All entries in the table below, the outward shift of the neighbours, defect formation energy and maximum shift of a host atom of 10 point defects in crystals that contain nickel, are results of calculations with MACE-MPA-0 performed in MACE 0.3.16.

| crystal | crystal structure | defect | mean outward shift of neighbours (Å) | defect formation energy (eV) | max. shift of a host atom (Å) |
|---|---|---|---|---|---|
| Th2Ni17 | P6_3/mmc | Th vacancy (18-fold site), cell of 37 atoms | -0.01 | 5.720 | 0.032 |
| TaNiSi | half-Heusler | Si vacancy, cell of 23 atoms | 0.05 | 3.430 | 0.050 |
| CoNiPtSi6 | P3m1 | Ni vacancy, cell of 35 atoms | -0.14 | 2.398 | 0.283 |
| Ti3CoNi4Si4 | Pm | Ni vacancy (site 4 of 4), cell of 23 atoms | -0.01 | 2.249 | 0.089 |
| Al4CoNiRu2 | R-3m | Co-on-Al antisite (8-fold site), cell of 32 atoms | -0.02 | 2.102 | 0.024 |
| TiNiSi4 | R-3m | Si vacancy (10-fold site), cell of 23 atoms | -0.04 | 1.416 | 0.151 |
| NiSi2 | fluorite | Si vacancy, cell of 23 atoms | 0.05 | 0.701 | 0.062 |
| CoNiPt2Si4 | Pm | Co-on-Pt antisite (next to 2 Co, 2 Pt and 6 Si), cell of 32 atoms | -0.08 | 0.379 | 0.147 |
| Co2NiS4 | spinel | Co-on-Ni antisite, cell of 28 atoms | -0.04 | 0.124 | 0.042 |
| NiSi | P2_13 | Si vacancy, cell of 31 atoms | 0.06 | 0.032 | 0.124 |

Knowing the maximum shift of a host atom of a crystal here tells us little about its defect formation energy, since the two do not appear to be related in any clear way. In this set, no crystal exceeds the Th vacancy in Th2Ni17 in defect formation energy (5.720 eV), and none falls below the Si vacancy in NiSi (0.032 eV).